Listed below are 11 crystals of space group P4/mmm that contain nitrogen together with their elastic constant C12 and elastic constant C33, as calculated in VASP at the PBEsol level. Unlike the other columns, the mean atomic mass is fixed by the formula and was not computed.

```
crystal	C12 (GPa)	mean atomic mass (u)	C33 (GPa)
LuTiN2	148.68	62.71	526.3
Al3InN4	48.01	31.47	360.4
Mn2GaNiN	179.02	50.46	338.9
InAlN2	65.02	42.45	338.7
Ga3InN4	63.90	47.50	314.7
YGaN2	70.40	46.66	301.3
Sc2InBN4	32.95	33.95	244.4
KN3	5.55	20.28	91.1
BaNa2BrN	19.03	55.44	71.0
RbN3	7.10	31.87	70.8
CsN3	8.18	43.73	51.7
```

The elastic constant C33 ranges from 51.7 GPa for CsN3 up to 526.3 GPa for LuTiN2. There is a tendency, rather than a strict rule, for a higher elastic constant C12 to accompany a higher elastic constant C33. The trend does not hold for YGaN2 and Al3InN4. Although the elastic constant C12 of YGaN2 is higher (70.40 GPa against 48.01 GPa), its elastic constant C33 of 301.3 GPa is lower than the 360.4 GPa of Al3InN4. Down the group, the elastic constant C33 falls steadily: KN3 91.1 GPa, RbN3 70.8 GPa, CsN3 51.7 GPa.